### Crystals of space group Pm-3n: maximum lasting d-shell moment, quasiparticle mass enhancement and Sommerfeld coefficient

The 8 crystals of space group Pm-3n in the table below were treated with PBEsol+DMFT in w2dynamics, and their calculated maximum lasting d-shell moment, quasiparticle mass enhancement and Sommerfeld coefficient are listed. The structures were not relaxed in this step but had already been optimised with PBEsol. The DMFT results are for the paramagnetic state at 600 K. It should be borne in mind that the mean atomic mass is determined by the formula and not by the calculations.

```
crystal  max. lasting moment of a d shell (μB)  mean atomic mass (u)  mass enhancement  Sommerfeld coefficient γ (mJ/(K²·mol of atoms))
Nb3Ge                                     0.15                    88             1.121                                              4.5
Cr3Pt                                     0.55                    88             1.576                                              5.7
Ti3Sn                                     0.34                    66             1.338                                              5.1
Ti3In                                     0.25                    65             1.294                                              3.9
Fe3As                                     1.61                    61             3.731                                             20.5
Mn3As                                     1.35                    60             2.882                                             12.6
Mn3Ge                                     1.04                    59             2.300                                             11.8
Mn3Si                                     0.72                    48             1.833                                              8.3
```

Ordered by quasiparticle mass enhancement, the crystals fall in exactly the same sequence as when ordered by maximum lasting d-shell moment. At 1.61 μB, the maximum lasting d-shell moment of Fe3As is the largest in the set. The smallest value, 0.15 μB, belongs to Nb3Ge. Separating the table into the 3 crystals that contain manganese and the others gives mean maximum lasting d-shell moments of 1.04 μB and 0.58 μB respectively.